Calculations with r2SCAN in the unnamed code gave the band gap and electronic permittivity listed here. The table holds 10 crystals that contain carbon. These calculations start from structures relaxed with PBEsol. The mean atomic mass does not depend on the method. It follows from the formula.

```
crystal,structure,mean atomic mass (u),band gap (eV),electronic relative permittivity
In2C3N6,R-3c,31.79,2.6,3.829
GaInC3N6,R3c,27.69,2.5,4.020
Ga2C3N6,R-3c,23.59,2.3,4.224
BC2N,P222_1,12.21,2.5,5.489
SiC,zinc blende,20.05,1.7,6.518
SiC,wurtzite,20.05,2.7,6.582
SiC,P3m1,20.05,2.4,6.612
Si2SnC3,Imm2,35.15,1.4,7.480
Ti2Si3C5,P3m1,24.00,1.5,10.329
HfSiC2,P6_3mc,57.65,1.3,11.046
```

The electronic permittivity ranges from 3.829 for In2C3N6 to 11.046 for HfSiC2. Band gap and electronic permittivity tend to move in opposite directions. Where the band gap is larger, the electronic permittivity is usually lower.

Compare SiC (wurtzite) with Ga2C3N6. SiC (wurtzite) has the larger band gap: 2.7 eV against 2.3 eV. Its electronic permittivity is higher, though: 6.582 against 4.224. Compare also SiC (P3m1) with SiC (zinc blende). The band gap is larger for SiC (P3m1) (2.4 eV) than for SiC (zinc blende) (1.7 eV). The electronic permittivity of SiC (P3m1) (6.612) is nevertheless higher than that of SiC (zinc blende) (6.518). 6 crystals here contain silicon. Their mean electronic permittivity is 8.095. For the others, it is 4.391.